The table lists the mean nearest-neighbour distance, density and formation energy of 8 crystals that contain aluminium, calculated with PBE in CP2K 2026.2. The column of mean atomic mass is taken from the formula of each crystal.

```
crystal             mean nearest-neighbour distance (Å)  density (g/cm³)  formation energy (eV/atom)  mean atomic mass (u)
Sc4AlInN6 (Cmmm)                                 2.1778            4.935                       −1.39                    34
TaNbAl6 (P4/mmm)                                 2.7260            5.655                       −0.38                    54
AlGa2In2N5 (I-4m2)                               2.0120            5.843                       −0.39                    47
NbAlO4 (C2/m)                                    1.8763            4.195                       −2.81                    31
NbAlMo2 (Heusler)                                2.7530            8.058                       −0.04                    78
TaAl (CsCl type)                                 2.7909           10.316                        0.08                   104
Ti3AlC2 (P6_3/mmc)                               2.2367            4.210                       −0.84                    32
Ti3Nb2Al11 (P4mm)                                2.7675            4.064                       −0.40                    39
```

A higher density mostly goes with a higher mean atomic mass. Ti3AlC2 has a higher density than Ti3Nb2Al11 (4.210 g/cm³ against 4.064 g/cm³). Its mean atomic mass, at 32 u, is nevertheless lower than the 39 u of Ti3Nb2Al11. Despite heavier atoms, Ti3Nb2Al11 has the lower density of the two. Its atoms take up more room, 15.99 Å³ per atom compared with 12.79 Å³ for Ti3AlC2, and density is mean atomic mass over volume per atom. The highest density is found for TaAl and the lowest for Ti3Nb2Al11, with 10.316 g/cm³ and 4.064 g/cm³. PBE usually gives volumes slightly larger than measured, and so densities slightly too low.